For 15 point defects in crystals that contain lithium, the maximum atomic spin moment, defect formation energy and gap between filled and empty levels were computed at the PBE level with CP2K. The values are given in the table.

| crystal | crystal structure | defect | max. spin moment of an atom (μB) | defect formation energy (eV) | gap between filled and empty levels (eV) |
|---|---|---|---|---|---|
| LiBr | I4/mmm | H interstitial, +2% biaxial strain in the (001) plane, cell of 33 atoms | 0.73 | 2.5 | 1.56 |
| LiTiFeO4 | Imm2 | O interstitial, cell of 29 atoms | 3.93 | 2.1 | 1.00 |
| KLiTa2O6 | Pmm2 | Ta vacancy, cell of 29 atoms | 0.53 | 13.9 | 0.55 |
| Li2BiAsO6 | R3 | Bi interstitial, cell of 41 atoms | 0.19 | -0.6 | 0.32 |
| LiFePHO5 | P-1 | O vacancy (site 1 of 5), cell of 35 atoms | 4.27 | 4.0 | 0.28 |
| LiHS | Pcca | H vacancy (site 2 of 2), cell of 47 atoms | 0.86 | 1.6 | 0.22 |
| Li2NbBiO6 | R3 | Bi interstitial, cell of 41 atoms | 0.20 | -2.5 | 0.19 |
| LiTaO3 | R3c | Ta-on-Li antisite, cell of 40 atoms | 1.08 | 4.1 | 0.19 |
| LiPdClO6 | P312 | H interstitial, cell of 28 atoms | 0.20 | -1.4 | 0.14 |
| LiNbO3 | R-3 | Nb interstitial, cell of 41 atoms | 0.29 | 2.4 | 0.11 |
| LiP5 | Pna2_1 | P vacancy (site 1 of 5), cell of 23 atoms | 0.56 | 1.3 | 0.08 |
| LiAuS | Fddd | S-on-Au antisite, cell of 24 atoms | 0.35 | 1.2 | 0.02 |
| Li2HfWO6 | R3 | Hf vacancy, cell of 39 atoms | 0.89 | 15.8 | 0.00 |
| Li3Zn2SbO6 | C2/m | Li-on-Zn antisite, cell of 36 atoms | 0.06 | 0.2 | 0.00 |
| NaLiTaNbO6 | C2 | Na interstitial, cell of 31 atoms | 0.40 | 0.5 | 0.00 |

The defect formation energy ranged from -2.5 eV for the Bi interstitial in Li2NbBiO6 to 15.8 eV for the Hf vacancy in Li2HfWO6. The data showed a general tendency for the defect formation energy to be higher where the maximum atomic spin moment was larger. One deviation concerned the O interstitial in LiTiFeO4 and the Ta vacancy in KLiTa2O6. Although the O interstitial in LiTiFeO4 had the larger maximum atomic spin moment, with 3.93 μB against 0.53 μB, its defect formation energy (2.1 eV) was lower than that of the Ta vacancy in KLiTa2O6 (13.9 eV).

The defects were treated as neutral, and their energies refer to atoms exchanged with the pure elements.